Computed band gap, density and volume per atom of crystals that contain strontium

The table lists band gap, density and volume per atom for 10 crystals that contain strontium, calculated at the PBEsol level with VASP.

```
crystal              band gap (eV)  density (g/cm³)  volume per atom (Å³)
Sr2Cu3O5 (Immm)                0.0              6.0                12.247
SrYGa8 (C2/m)                  0.0              6.2                19.756
SrIrPb2O6 (Fm-3m)              0.0              8.8                14.974
BaSrFeBiO6 (F-43m)             0.0              7.1                13.708
BaSrHgSb2 (P3m1)               0.0              6.4                34.530
Sr2Ag2SiGe (Pmm2)              0.0              5.8                23.480
Sr2YVO6 (Fm-3m)                1.4              5.2                13.223
SrMgC4 (Cmmm)                  1.7              2.7                16.680
Sr3ZrSn2O9 (P4/mmm)            1.9              6.0                13.666
SrCaF4 (Fd-3m)                 6.8              3.8                14.649
```

- The density ranges from 2.7 g/cm³ for SrMgC4 to 8.8 g/cm³ for SrIrPb2O6.
- Crystals with a larger band gap mostly have a lower density, though not without exception.
- Sr3ZrSn2O9 and Sr2YVO6 go against this tendency: Sr3ZrSn2O9 has the larger band gap (1.9 eV against 1.4 eV), yet its density is higher (6.0 g/cm³ against 5.2 g/cm³).
- For the 5 crystals that contain oxygen, the mean density comes to 6.6 g/cm³, while the other crystals give 5.0 g/cm³.